**Results for crystals of space group P4/mbm: band gap on the k-point mesh and maximum atomic spin moment**

Below are the band gap on the k-point mesh and maximum atomic spin moment of 10 crystals of space group P4/mbm. They were calculated, not measured. The method was r2SCAN, and the program was VASP. Each crystal structure was first relaxed with PBE+U. The present values were calculated afterwards. Gaps under 0.1 eV are given as zero. The mean atomic mass depends only on the formula. It is not an output of the calculations.

| crystal | gap on the k-point mesh (eV) | mean atomic mass (u) | max. spin moment of an atom (μB) |
|---|---|---|---|
| K3NiF5 | 1.1 | 30 | 1.72 |
| RbK2CoF5 | 1.9 | 35 | 2.70 |
| Rb2KFeF5 | 2.2 | 40 | 3.70 |
| SrY2FeO5 | 1.3 | 45 | 3.55 |
| Cs2RbMnF7 | 2.1 | 49 | 2.82 |
| Cs2KNiF5 | 1.1 | 51 | 1.72 |
| Cs2KCoF5 | 2.0 | 51 | 2.71 |
| Cs3CrF7 | 0.5 | 53 | 1.96 |
| Cs2RbNiF5 | 1.1 | 56 | 1.72 |
| Cs3FeF5 | 2.2 | 61 | 3.70 |

The 3 crystals that contain iron have a mean maximum atomic spin moment of 3.65 μB. The others have a mean of 2.19 μB. The table shows a tendency. A larger maximum atomic spin moment usually comes with a larger band gap on the k-point mesh. SrY2FeO5 does not fit this pattern when set beside Cs2KCoF5. Its maximum atomic spin moment is larger, 3.55 μB against 2.71 μB. Its band gap on the k-point mesh is smaller, 1.3 eV against 2.0 eV.